# Crystals of space group I2_12_12_1 that contain arsenic: lattice parameter b, lattice parameter c and density

The lattice parameter b, lattice parameter c and density of 6 crystals of space group I2_12_12_1 that contain arsenic were calculated with SevenNet-0, using SevenNet 0.13.0, and are given in the table.

```
crystal	b (Å)	c (Å)	density (g/cm³)
ZnSnSbAs	6.097	12.673	5.42
GaInSbAs	6.195	12.433	5.31
GaInAsP	5.833	11.588	4.87
AlGaAsP	5.621	11.219	3.79
MgGeAsP	5.928	11.157	3.51
GaInAsN	5.436	10.696	5.80
```

Lattice parameter c is largest for ZnSnSbAs (12.673 Å) and smallest for GaInAsN (10.696 Å). Lattice parameter b tends to be larger where lattice parameter c is larger. Compare ZnSnSbAs and GaInSbAs. ZnSnSbAs has a larger lattice parameter c (12.673 Å vs 12.433 Å), but its lattice parameter b is smaller: 6.097 Å vs 6.195 Å.